Bulk modulus, density and shear modulus of crystals of four elements

Here we look at 9 crystals of four elements. For each one, SevenNet-l3i5 calculations in SevenNet gave the bulk modulus, density and shear modulus shown in the table.

```
crystal     structure  bulk modulus (GPa)  density (g/cm³)  shear modulus (GPa)
TaWMo2P4         Pmm2              230.97             9.46                 94.9
Mg3ZnSe2S2     P4/mmm               72.81             3.92                 37.4
In6As4PN         Pmm2               51.90             5.45                 24.5
SrTi2PbO6        Pmm2               52.69             5.78                 36.3
CaCdGeP2       P6_3mc               40.64             4.00                 13.9
Ta2VCN2          P3m1              308.74            12.07                137.3
AlWMo3S8          R3m               84.00             5.31                 19.8
HfMoCN         P4/mmm              279.71            10.96                106.9
Lu2ScAlO6         R-3              140.10             7.47                 79.1
```

The density ranges from 3.92 g/cm³ for Mg3ZnSe2S2 up to 12.07 g/cm³ for Ta2VCN2. There is a clear tendency in the table. Crystals whose density is higher usually have a shear modulus that is higher. An exception is In6As4PN: its density is higher than that of Mg3ZnSe2S2 (5.45 g/cm³ against 3.92 g/cm³), yet its shear modulus is lower (24.5 GPa against 37.4 GPa).